### Computed minimum direct gaps for crystals that contain hafnium

Below are 17 crystals that contain hafnium. Their minimum direct gaps were calculated with PBE. The program was FLEUR MaX-R8.1. The mean atomic mass comes from the formula alone. No calculation was needed for it.

```
crystal              minimum direct gap (eV)  mean atomic mass (u)
HfSiC2 (R3m)                            1.27                 57.65
ZrHfPb2O6 (P4/mmm)                      2.36                 78.01
HfGaN2F (P-6m2)                         1.53                 59.05
Hf3SnO8 (P4/mmm)                        1.67                 65.18
HfSi2SnO8 (Pmmm)                        1.73                 40.11
Li8HfO6 (R-3)                           5.51                 22.00
HfTi2Pb3O9 (P4/mmm)                     1.66                 69.32
HfTi3O8 (C2/m)                          1.94                 37.51
Sr2HfTiO6 (I4/m)                        2.70                 49.76
Cs2HfCl6 (Fm-3m)                        4.25                 73.00
SrHfAl2O6 (P4/mmm)                      2.79                 41.61
HfSiO4 (Cmmm)                           1.87                 45.10
HfTiPb2O6 (Fm-3m)                       2.56                 73.68
HfO2 (Pca2_1)                           4.61                 70.16
ZrHfO4 (Pmmn)                           4.20                 55.62
BaHf2PbO6 (P4/mmm)                      3.47                 79.75
Hf3TiO8 (Cmmm)                          1.65                 59.28
```

For these crystals, knowing the mean atomic mass does not help to guess the minimum direct gap. The mean minimum direct gap is 1.62 eV for the 3 crystals that contain silicon. It is 2.92 eV for the others. Compare HfTi2Pb3O9 with HfO2. The mean atomic mass is almost equal, 69.32 u against 70.16 u. The minimum direct gap is not, 1.66 eV against 4.61 eV.

These calculations do not settle whether each crystal can be made. Several may exist only on paper.